Calculated densities of states near the Fermi level of crystals that contain nickel

This table gives calculated values of the densities of states near the Fermi level for 11 crystals that contain nickel. The calculations used LDA as implemented in GPAW. The calculations start from structures that had already been relaxed with r2SCAN. The column for mean atomic mass is derived from the formula rather than from the calculations.

```
crystal      structure  mean atomic mass (u)  DOS within 0.2 eV of the Fermi level (states/eV per atom)
Ti3Ni2Mo        P4/mmm                 59.49                                                       1.18
Mg2Co3Ni3C2      P-4m2                 42.55                                                       0.62
CoNiPt2Ge4          Pm                 99.79                                                       0.39
CoNiB2          P2_1/m                 34.81                                                       0.47
CaNi2As2        I4/mmm                 61.46                                                       0.51
GaNiIrBi        Pmn2_1                132.40                                                       0.51
NiPtIr2Si4          Pm                 93.82                                                       0.24
NiIrSi4           R-3m                 60.54                                                       0.23
Ni2Pd3PtSi3       Amm2                 79.55                                                       0.24
NiPtRu2Si4          Pm                 71.03                                                       0.22
CoNiPtSi6         Imm2                 53.47                                                       0.16
```

Knowing the mean atomic mass of a crystal in this table says little about its density of states near the Fermi level. The highest density of states near the Fermi level in the table belongs to Ti3Ni2Mo (1.18 states/eV per atom), the lowest to CoNiPtSi6 (0.16 states/eV per atom). With 59.49 u and 60.54 u, Ti3Ni2Mo and NiIrSi4 are nearly matched in mean atomic mass. In density of states near the Fermi level, however, they differ clearly: 1.18 states/eV per atom for Ti3Ni2Mo and 0.23 states/eV per atom for NiIrSi4.